### Mean nearest-neighbour distance and density of states near the Fermi level in a set of films that contain hafnium

Here are 19 films that contain hafnium. For each one the table gives the mean nearest-neighbour distance and density of states near the Fermi level. These are calculated values, from PBEsol runs in VASP 6.6.1.

| crystal | crystal structure | film | mean nearest-neighbour distance (Å) | DOS within 0.2 eV of the Fermi level (states/eV per atom) |
|---|---|---|---|---|
| HfSn(11-20) | R-3m | 9.6 Å | 2.9570 | 0.778 |
| Hf2Au(001) | – | 12 Å, Hf at the surface | 2.9112 | 1.381 |
| Zr3Hf(0001) | P6_3/mmc | 5.1 Å | 2.9061 | 1.621 |
| Hf4CdPt(100) | C2/m | 22.6 Å | 2.8726 | 0.958 |
| HfTa(11-20) | R-3m | 6.1 Å | 2.8078 | 1.248 |
| Hf2ZnRe(110) | Heusler | 6.9 Å | 2.7513 | 0.699 |
| HfIr3(111) | Cu3Au type | 4.5 Å | 2.6593 | 0.791 |
| Zr2HfNi3(010) | – | 15 Å, Hf at the surface | 2.6043 | 0.844 |
| HfTa2Pt2Si4(001) | – | 13 Å, Pt at the surface | 2.6006 | 0.571 |
| HfSi2(100) | Fddd | 3.8 Å | 2.5146 | 0.525 |
| HfTiNi2(001) | – | 8 Å, Ti at the surface | 2.4473 | 1.087 |
| HfNi2Sb(10-10) | P6_3/mmc | 3.6 Å | 2.4265 | 1.047 |
| HfC(001) | rock salt | 11.5 Å | 2.2580 | 0.148 |
| ZrHfN2(110) | P4/mmm | 11.3 Å | 2.2165 | 0.314 |
| Zr5HfN6(010) | C2/m | 14.5 Å | 2.2088 | 0.361 |
| HfN(001) | rock salt | 13.5 Å | 2.1955 | 0.274 |
| HfTiC(010) | Cmmm | 15.3 Å | 2.1534 | 0.642 |
| Hf2TaC3(10-10) | P-3m1 | 8.3 Å | 2.1426 | 0.332 |
| Hf2TiCN2(11-20) | P3m1 | 9.5 Å | 2.1288 | 0.393 |

On the whole, a crystal with a larger mean nearest-neighbour distance also has a higher density of states near the Fermi level. This is a tendency, not a law. Compare HfSn(11-20) and HfTiNi2(001). HfSn(11-20) has the larger mean nearest-neighbour distance, 2.9570 Å against 2.4473 Å. But its density of states near the Fermi level, 0.778 states/eV per atom, is lower than the 1.087 states/eV per atom of HfTiNi2(001). The mean density of states near the Fermi level is 0.336 states/eV per atom for the 4 crystals that contain nitrogen, and 0.845 states/eV per atom for the rest.